### Calculated mean nearest-neighbour distance, electron affinity, surface energy and minimum direct gap for films with (100) faces

The table below contains 10 films with (100) faces. For each of them it gives the mean nearest-neighbour distance, electron affinity, surface energy and minimum direct gap, which were calculated with r2SCAN+rVV10 using the unnamed plane-wave code.

```
crystal	crystal structure	film	mean nearest-neighbour distance (Å)	electron affinity (eV)	surface energy (J/m²)	minimum direct gap (eV)
InTlS2(100)	I4/mcm	7.7 Å	2.669	4.63	0.3	1.7
Mg2AlAgS4(100)	I-42m	5.7 Å	2.272	4.35	1.0	2.1
CuSbS2(100)	Pnma	12.0 Å	2.333	4.82	0.6	0.6
InAgS2(100)	Pna2_1	10.5 Å	2.436	4.76	0.5	1.2
Ga3As2P(100)	I-4m2	6.0 Å	2.390	4.87	1.0	1.0
Cu2GeSe2S(100)	Cmc2_1	11.5 Å	2.271	4.21	0.4	0.7
ZrTiO4(100)	Pmma	9.7 Å	1.940	4.06	1.1	3.1
HfTiO4(100)	C2/m	15.4 Å	1.940	3.61	1.3	2.9
KLaTiO4(100)	P4/nmm	7.6 Å	2.089	1.41	1.1	3.4
Ca4P2O(100)	I4/mmm	4.5 Å	2.529	1.89	0.9	1.3
```

The surface energy and the mean nearest-neighbour distance tend to run in opposite directions here: a higher surface energy usually comes with a smaller mean nearest-neighbour distance. Compare Ga3As2P(100) with Cu2GeSe2S(100). Although Ga3As2P(100) has the higher surface energy (1.0 J/m², against 0.4 J/m² for Cu2GeSe2S(100)), its mean nearest-neighbour distance of 2.390 Å is larger than the 2.271 Å of Cu2GeSe2S(100).